Below are 17 silicon-doped crystals. For each, maximum gap near the Fermi level and distance to the site's neighbours were calculated with PBEsol, using GPAW 26.7.0.

| crystal | crystal structure | defect | max. gap near the Fermi level (eV) | mean distance to neighbours (Å) |
|---|---|---|---|---|
| K4HgAsP | R3m | Si-doped, cell of 28 atoms | 0.45 | 2.4357 |
| Al2BP3 | P3m1 | Si-doped, cell of 24 atoms | 0.79 | 2.2400 |
| AlCuTe2 | I-42d | Si-doped, cell of 32 atoms | 0.32 | 2.6797 |
| Al2InAsP2 | P3m1 | Si-doped, cell of 24 atoms | 0.74 | 2.4176 |
| AlF3 | R-3c | Si-doped, cell of 32 atoms | 5.65 | 1.8863 |
| AlGa2As3 | Cm | Si-doped, cell of 24 atoms | 0.42 | 2.4181 |
| Ge3N4 | P6_3/m | Si-doped, cell of 28 atoms | 2.18 | 1.7562 |
| AlBP2 | – | Si-doped, sheet, cell of 32 atoms | 1.34 | 2.1558 |
| Li7VAs4 | C2/c | Si-doped, cell of 24 atoms | 0.59 | 2.6308 |
| Li3BS3 | Pnma | Si-doped, cell of 28 atoms | 1.03 | 2.1331 |
| Li2AlInSe4 | I-4 | Si-doped, cell of 32 atoms | 1.91 | 2.3981 |
| AlB2AsP2 | Imm2 | Si-doped, cell of 30 atoms | 0.22 | 2.2955 |
| GeSnO4 | Cmmm | Si-doped, cell of 24 atoms | 1.20 | 1.8418 |
| B12AsP | R3m | Si-doped, cell of 56 atoms | 2.08 | 2.0152 |
| Na3AlP2 | Ibam | Si-doped, cell of 24 atoms | 0.88 | 2.5122 |
| HfO2 | P2_1/c | Si-doped, cell of 24 atoms | 4.03 | 2.0298 |
| C | diamond | Si-doped, cell of 32 atoms | 3.59 | 1.7523 |

The distance to the site's neighbours is largest for Si-doped AlCuTe2 (2.6797 Å) and smallest for Si-doped C (1.7523 Å). A larger distance to the site's neighbours mostly goes with a smaller maximum gap near the Fermi level. Compare Si-doped Na3AlP2 and Si-doped AlB2AsP2. For Si-doped Na3AlP2, the distance to the site's neighbours is 2.5122 Å, for Si-doped AlB2AsP2 it is 2.2955 Å. So the distance to the site's neighbours of Si-doped Na3AlP2 is larger. But the maximum gap near the Fermi level of Si-doped Na3AlP2, 0.88 eV, is larger than that of Si-doped AlB2AsP2, 0.22 eV. A further exception follows. Si-doped Li2AlInSe4 has a larger distance to the site's neighbours than Si-doped Li3BS3 (2.3981 Å against 2.1331 Å). Its maximum gap near the Fermi level is larger (1.91 eV against 1.03 eV). For the 9 crystals that contain aluminium, the distance to the site's neighbours averages 2.3337 Å. For the remaining crystals it averages 2.0744 Å.